## Calculated birefringence and effective electron mass of crystals of three elements

In the table that follows, 10 crystals of three elements are listed together with their birefringence and effective electron mass, as calculated with PBE in VASP 6.6.1.

| crystal | structure | birefringence, extraordinary less ordinary index | electron mass (mₑ) |
|---|---|---|---|
| InAlN2 | R-3m | 0.1423 | 0.17 |
| Al2Ga3N5 | I-4m2 | −0.0099 | 0.21 |
| Lu2ZnS4 | spinel | 0.0000 | 0.22 |
| MgTiO3 | cubic perovskite | 0.0000 | 0.31 |
| Rb8Se3S | Pm-3m | 0.0000 | 0.32 |
| AlB3N4 | P-43m | 0.0000 | 0.41 |
| AlBiO3 | R3c | −0.0676 | 0.42 |
| NaLi3O2 | Pn-3m | 0.0000 | 0.54 |
| ZnCO3 | R-3c | −0.2553 | 0.65 |
| YCuO2 | P6_3/mmc | −0.1235 | 0.73 |

Crystals with a larger effective electron mass tend to have a lower birefringence. The tendency does not hold for Rb8Se3S and Al2Ga3N5. Here Rb8Se3S has the larger effective electron mass (0.32 mₑ, against 0.21 mₑ for Al2Ga3N5), but its birefringence, 0.0000, is higher than the -0.0099 found for Al2Ga3N5.